## Crystals that contain sulfur and their formation energy, extinction coefficient at 193 nm and density

This page gathers formation energy, extinction coefficient at 193 nm and density for 7 crystals that contain sulfur. None of these numbers are measured. They come from r2SCAN+rVV10 calculations run in VASP. The mean atomic mass column is not computed by the method. It is fixed by the formula of each crystal.

| crystal | structure | formation energy (eV/atom) | extinction coefficient at 193 nm | density (g/cm³) | mean atomic mass (u) |
|---|---|---|---|---|---|
| PdGeS3 | C2/m | −0.4931 | 1.493 | 4.282 | 55 |
| AlGaTeS2 | Imm2 | −0.8933 | 2.026 | 3.799 | 58 |
| CaAg2S2 | P-3m1 | −1.0731 | 1.689 | 5.200 | 64 |
| Ga2TeS2 | I4_1md | −0.7241 | 1.936 | 4.352 | 66 |
| CdS | rock salt | −0.7713 | 1.927 | 5.958 | 72 |
| SnS | Cmcm | −0.5412 | 2.116 | 5.235 | 75 |
| AgAuS2 | C2/m | −0.1617 | 2.051 | 7.621 | 92 |

SnS comes out on top in extinction coefficient at 193 nm, at 2.116, while PdGeS3 sits at the bottom with 1.493. On the whole, a higher mean atomic mass goes with a higher extinction coefficient at 193 nm in this table. Expect some exceptions. Compare CdS with AlGaTeS2: CdS has a higher mean atomic mass (72 u versus 58 u), and still its extinction coefficient at 193 nm of 1.927 is lower than the 2.026 of AlGaTeS2.